## Fermi velocity and volume per atom across crystals of two elements

Using VASP 6.6.1 with PW91, we computed the Fermi velocity and volume per atom of 9 crystals of two elements. The table summarizes the results.

```json
[
  {"crystal": "Ni3Si (Cu3Au type)", "mean Fermi velocity (×10⁵ m/s)": 1.621, "volume per atom (Å³)": 10.8},
  {"crystal": "VRh3 (Cu3Au type)", "mean Fermi velocity (×10⁵ m/s)": 4.644, "volume per atom (Å³)": 13.8},
  {"crystal": "SnAs (rock salt)", "mean Fermi velocity (×10⁵ m/s)": 13.815, "volume per atom (Å³)": 24.5},
  {"crystal": "SnS2 (fluorite)", "mean Fermi velocity (×10⁵ m/s)": 3.884, "volume per atom (Å³)": 22.9},
  {"crystal": "Nb2C (CdI2 type)", "mean Fermi velocity (×10⁵ m/s)": 2.957, "volume per atom (Å³)": 14.2},
  {"crystal": "Li2Cu (R3m)", "mean Fermi velocity (×10⁵ m/s)": 8.304, "volume per atom (Å³)": 14.4},
  {"crystal": "InSb (rock salt)", "mean Fermi velocity (×10⁵ m/s)": 9.571, "volume per atom (Å³)": 29.1},
  {"crystal": "TiCo (CsCl type)", "mean Fermi velocity (×10⁵ m/s)": 3.114, "volume per atom (Å³)": 13.2},
  {"crystal": "TiW (Cmmm)", "mean Fermi velocity (×10⁵ m/s)": 4.015, "volume per atom (Å³)": 16.1}
]
```

The largest volume per atom in the table belongs to InSb (29.1 Å³), the smallest to Ni3Si (10.8 Å³). Looking across the table, volume per atom and Fermi velocity mostly move together, a larger volume per atom usually meaning a higher Fermi velocity. Compare SnS2 and VRh3: SnS2 has the larger volume per atom, 22.9 Å³ against 13.8 Å³, yet its Fermi velocity of 3.884 ×10⁵ m/s is lower than the 4.644 ×10⁵ m/s found for VRh3. Compare Nb2C and Li2Cu. Their volumes per atom are close, 14.2 Å³ and 14.4 Å³, yet their Fermi velocities are 2.957 ×10⁵ m/s and 8.304 ×10⁵ m/s.